Here are 10 crystals of two elements together with their maximum instantaneous d-shell moment and quasiparticle mass enhancement. These values are calculated, not measured: the method is PBEsol+DMFT, and the program is w2dynamics 1.1.5 on the bands of Quantum ESPRESSO 7.5. Before these calculations, the crystal structures had been relaxed with r2SCAN. DMFT describes the paramagnet at 600 K.

| crystal | max. instantaneous moment of a d shell (μB) | mass enhancement |
|---|---|---|
| NiPt (CsCl type) | 1.07 | 1.528 |
| Al3Ni2 (P-3m1) | 0.94 | 1.101 |
| Ta5Mo (Cmmm) | 1.72 | 1.011 |
| VCo (CsCl type) | 1.99 | 2.251 |
| Al2Co (antifluorite) | 1.30 | 1.259 |
| VB (Cmcm) | 1.76 | 1.181 |
| MoP (WC type) | 1.72 | 1.090 |
| Nb2N (P-31m) | 1.68 | 1.096 |
| NiN (zinc blende) | 1.28 | 1.276 |
| NbW (Cmmm) | 1.71 | 1.044 |

There is no obvious tendency linking quasiparticle mass enhancement and maximum instantaneous d-shell moment among these crystals. Reading down the maximum instantaneous d-shell moment column, VCo has the largest value at 1.99 μB, and Al3Ni2 has the smallest at 0.94 μB.